In this example we computed the outward shift of the neighbours and maximum shift of a host atom of 6 germanium vacancies in crystals that contain germanium. Every calculation used PBEsol and was run in GPAW.

```
crystal   crystal structure                                       defect  mean outward shift of neighbours (Å)  max. shift of a host atom (Å)
Ge6TeSe5                 Cm   Ge vacancy (site 3 of 4), cell of 35 atoms                                 0.062                          0.218
SiGe               wurtzite                 Ge vacancy, cell of 35 atoms                                -0.303                          0.320
SiGe3                  P3m1   Ge vacancy (site 8 of 9), cell of 47 atoms                                -0.350                          0.399
Si2Ge                  P3m1  Ge vacancy (next to 4 Ge), cell of 47 atoms                                -0.370                          0.411
Ge2Sn3C                P3m1   Ge vacancy (site 2 of 2), cell of 23 atoms                                -0.441                          0.500
Ge5Sn                  P3m1   Ge vacancy (site 4 of 5), cell of 23 atoms                                -0.439                          1.067
```

When we sorted the crystals by outward shift of the neighbours, the maximum shift of a host atom mostly went the other way: where the outward shift of the neighbours was larger, the maximum shift of a host atom was usually smaller. The trend did not hold for every pair. The Ge vacancy in Ge5Sn had the larger outward shift of the neighbours (-0.439 Å against -0.441 Å), yet its maximum shift of a host atom (1.067 Å) was larger than that of the Ge vacancy in Ge2Sn3C (0.500 Å).